## Young's modulus, density and volume per atom calculated for crystals of space group R-3m

Calculations with SevenNet-0, run in SevenNet, gave the Young's modulus, density and volume per atom of 13 crystals of space group R-3m, which are listed in the table.

| crystal | Young's modulus (GPa) | density (g/cm³) | volume per atom (Å³) |
|---|---|---|---|
| NaCu3O2 | 10.31 | 4.63 | 14.69 |
| CoNiRu2Si8 | 14.32 | 5.31 | 14.18 |
| Ca2Hg3Sn | 22.71 | 8.10 | 27.37 |
| Al4Cd | 34.72 | 4.08 | 17.94 |
| LuScTe2 | 51.50 | 7.40 | 26.65 |
| Fe2Co3Pd3 | 93.14 | 9.67 | 13.05 |
| Sr2Pt3O8 | 102.56 | 7.73 | 14.68 |
| ZnCd4O5 | 102.90 | 7.63 | 12.94 |
| Al4CoNi2Ru | 126.57 | 6.45 | 12.41 |
| Nb2GeC | 146.75 | 7.65 | 14.68 |
| Zn2Al3InO8 | 197.91 | 5.07 | 10.63 |
| Ti3Nb2N5 | 257.67 | 6.52 | 10.17 |
| TiMoN2 | 258.57 | 7.43 | 9.60 |

The volume per atom and the Young's modulus mostly ran in opposite directions: crystals with a larger volume per atom generally showed a lower Young's modulus. LuScTe2 did not follow this tendency. Its volume per atom was larger than that of CoNiRu2Si8 (26.65 Å³ against 14.18 Å³), yet its Young's modulus was higher, at 51.50 GPa against 14.32 GPa. A further deviation appeared when Nb2GeC was compared with Fe2Co3Pd3. The Young's modulus of Nb2GeC came out higher (146.75 GPa against 93.14 GPa), although Nb2GeC had the larger volume per atom (14.68 Å³ against 13.05 Å³). The Young's modulus ranged from 10.31 GPa for NaCu3O2 to 258.57 GPa for TiMoN2, so these two crystals had the lowest and the highest Young's modulus in the set. Although their volume per atom was almost equal, at 14.69 Å³ for NaCu3O2 and 14.68 Å³ for Nb2GeC, the Young's modulus differed clearly, with 10.31 GPa for NaCu3O2 and 146.75 GPa for Nb2GeC. We did not determine whether every crystal in the list can be made. Some of them exist only on paper, and calculations of this kind do not decide the question.